### Computed values of density of states near the Fermi level and formation energy for crystals of space group R-3m that contain platinum

For 8 crystals of space group R-3m that contain platinum, the density of states near the Fermi level and formation energy were calculated with r2SCAN, using GPAW 26.7.0, and are given below. The mean atomic mass was obtained from the formula of each crystal, not from the calculations.

```
crystal	DOS within 0.2 eV of the Fermi level (states/eV per atom)	mean atomic mass (u)	formation energy (eV/atom)
PdPt	1.792	150.75	-0.04
PtRh	1.648	149.00	0.00
CuPt	0.395	129.31	-0.18
Al4CuPt	0.329	61.09	-0.58
AgPt	0.388	151.48	-0.08
NiPtSi4	0.310	61.02	-0.33
AlPt	0.250	111.03	-0.82
AuPt	0.536	196.03	0.03
```

Where the density of states near the Fermi level was higher, the formation energy was usually higher too. One counterexample was PdPt, whose density of states near the Fermi level of 1.792 states/eV per atom was higher than that of AuPt, at 0.536 states/eV per atom. Its formation energy, -0.04 eV/atom, was nevertheless lower than the 0.03 eV/atom found for AuPt.

The highest formation energy in the table, 0.03 eV/atom, was found for AuPt. The lowest, -0.82 eV/atom, was found for AlPt. The formation energy increased at every step down the group in the series CuPt -0.18 eV/atom, AgPt -0.08 eV/atom, AuPt 0.03 eV/atom.